**Computed band gaps of crystals that contain indium**

This table covers 19 crystals that contain indium. The columns give band gaps, calculated with HSE06@PBE using GPAW 26.7.0. Before these calculations, the structures had been relaxed with r2SCAN. Unlike the other columns, the mean atomic mass follows from the formula and was not calculated. Calculations of this kind do not show whether all of these crystals can be made. Some exist only on paper.

| crystal | structure | band gap (eV) | mean atomic mass (u) |
|---|---|---|---|
| Ga2InSbAsP | Cm | 0.8 | 80.32 |
| In2HgTe4 | I-42m | 1.1 | 134.38 |
| AlIn3Ag4Te8 | C2 | 1.1 | 113.98 |
| AlGa2InAs4 | P-42m | 1.2 | 72.62 |
| AlInAs2 | Cm | 1.3 | 72.91 |
| Ga3In3AsP5 | P3m1 | 1.3 | 65.29 |
| Al2Ga3InAs6 | Pm | 1.4 | 68.96 |
| ZnIn2TeSe3 | Cm | 1.4 | 94.22 |
| In4Br3Cl | Cm | 1.5 | 91.81 |
| ZnGaInTe4 | I-4 | 1.6 | 108.62 |
| Ga3InB2P6 | C2 | 1.7 | 44.29 |
| Ga2InP3 | Cmc2_1 | 1.9 | 57.86 |
| AlGa2InP4 | Cm | 1.9 | 50.64 |
| InBN2 | P-4m2 | 2.0 | 38.41 |
| AlIn2P3 | Cc | 2.2 | 58.26 |
| In2O3 | Pbcn | 2.4 | 55.53 |
| Al5InN6 | P4/mmm | 3.5 | 27.81 |
| Mg2GaIn3O8 | R-3m | 3.5 | 42.20 |
| In6WO12 | R-3 | 3.6 | 56.04 |

Where the band gap is larger, the mean atomic mass is usually lower. ZnGaInTe4 and AlGa2InAs4 go against the tendency. The band gap is larger for ZnGaInTe4, at 1.6 eV against 1.2 eV. Its mean atomic mass is still higher, at 108.62 u against 72.62 u. In6WO12 and InBN2 form one more exception. In6WO12 has the larger band gap of the two, 3.6 eV against 2.0 eV. Its mean atomic mass is higher all the same, 56.04 u against 38.41 u.